### Maximum atomic spin moment and formation energy for crystals that contain indium

This table holds maximum atomic spin moment and formation energy of 20 crystals that contain indium. None of it is measured. I calculated everything with PBE+U in VASP 6.6.1. The mean atomic mass follows from the formula alone.

| crystal | structure | max. spin moment of an atom (μB) | mean atomic mass (u) | formation energy (eV/atom) |
|---|---|---|---|---|
| Gd3In5Ir6 | Immm | 6.9 | 157.1 | −0.421 |
| EuIn4Pd | Cmcm | 6.7 | 119.6 | −0.469 |
| GdIn3AgRh | Pmma | 7.0 | 118.7 | −0.374 |
| EuMnIn4 | Pmma | 6.8 | 111.0 | −0.138 |
| Gd7In6Ni5Ge3 | P-6 | 6.9 | 109.6 | −0.601 |
| Gd5In11Co6 | Cmmm | 7.0 | 109.2 | −0.267 |
| EuIn2As2 | P6_3/mmc | 6.7 | 106.3 | −0.620 |
| Ba2EuInP3 | Pnma | 6.7 | 90.6 | −0.959 |
| CrInTl2F6 | Fm-3m | 3.0 | 69.0 | −2.441 |
| EuInClO2 | Cmcm | 6.7 | 66.8 | −2.331 |
| Ba2MnIn2O6 | I4/mmm | 4.2 | 59.6 | −2.227 |
| Mn2In3FeO9 | Cmc2_1 | 4.2 | 43.6 | −1.945 |
| CrInO3 | Pnma | 2.9 | 43.0 | −2.127 |
| RbIn2CoF10 | Pmma | 3.2 | 40.3 | −2.697 |
| SrInFeF7 | C2/c | 3.8 | 39.1 | −3.143 |
| Cr3Ga2InO9 | Cmcm | 3.0 | 36.9 | −2.048 |
| Ca2MnInO5 | Ima2 | 3.9 | 36.7 | −2.571 |
| ScCrInO5 | Cmc2_1 | 2.2 | 36.5 | −2.549 |
| Na2MnInF8 | Cmcm | 3.8 | 30.6 | −2.884 |
| Li2V3InO8 | C2/m | 1.9 | 29.3 | −2.372 |

Mean maximum atomic spin moment: 2.8 μB for the 4 crystals that contain chromium, 5.4 μB for the rest. Where the maximum atomic spin moment is larger, the mean atomic mass is mostly higher as well. Ca2MnInO5 and CrInTl2F6 go against this. Ca2MnInO5 has the larger maximum atomic spin moment (3.9 μB against 3.0 μB), yet its mean atomic mass is lower: 36.7 u against 69.0 u.